**Calculated lattice parameter a, density and formation energy for crystals of space group Pmm2 that contain ruthenium**

The table below lists the lattice parameter a, density and formation energy of 10 crystals of space group Pmm2 that contain ruthenium, calculated with PET-OMAD-S in UPET 0.3.1. Unlike the other columns, the mean atomic mass is taken from the formula rather than from the calculations.

```
crystal      a (Å)  mean atomic mass (u)  density (g/cm³)  formation energy (eV/atom)
PtRuW2       2.758                   166            18.66                     -0.1273
TiRuMo2CN    4.194                    61             8.68                     -0.3868
TiNbAl4CuRu  3.595                    52             5.79                     -0.3138
TiTaNbRu3    3.066                   104            11.52                     -0.4107
AgIrRu2      2.710                   126            14.63                      0.4100
NbRuN2       2.833                    55             8.58                     -0.3874
Al8CuRuMo2   2.784                    48             4.52                     -0.1098
CuRu3        2.655                    92            11.76                      0.2378
PtRu3        2.710                   125            15.09                      0.0587
Pt3Ru5       2.708                   136            16.25                      0.0618
```

In terms of lattice parameter a, TiRuMo2CN comes out on top with 4.194 Å, and CuRu3 at the bottom with 2.655 Å. Lattice parameter a and formation energy run roughly against each other: the crystals with a larger lattice parameter a mostly have a lower formation energy. Exceptions exist, such as TiRuMo2CN compared with TiTaNbRu3. The lattice parameter a of TiRuMo2CN (4.194 Å) is larger than that of TiTaNbRu3 (3.066 Å), but its formation energy (-0.3868 eV/atom) is higher than -0.4107 eV/atom. A mean lattice parameter a of 3.618 Å is obtained for the 3 crystals that contain titanium, compared with 2.737 Å for the others.